Band gap and density across crystals of space group P4/nmm

Here are 6 crystals of space group P4/nmm. We calculated their band gap and density with r2SCAN, using the unnamed code.

\begin{tabular}{lrr}
\hline
crystal & band gap (eV) & density (g/cm³) \\
\hline
BaMgPF & 2.1 & 3.96 \\
BaMgSbF & 1.6 & 4.81 \\
ZrSnTe & 0.0 & 7.60 \\
BaMgAsF & 2.0 & 4.57 \\
Cd2P & 0.0 & 6.48 \\
Ta2C & 0.0 & 15.53 \\
\hline
\end{tabular}

The band gap and the density mostly pull in opposite directions. The crystals with the larger band gap tend to have the lower density. Mean band gap: 1.9 eV for the 3 crystals that contain fluorine, 0.0 eV for the others.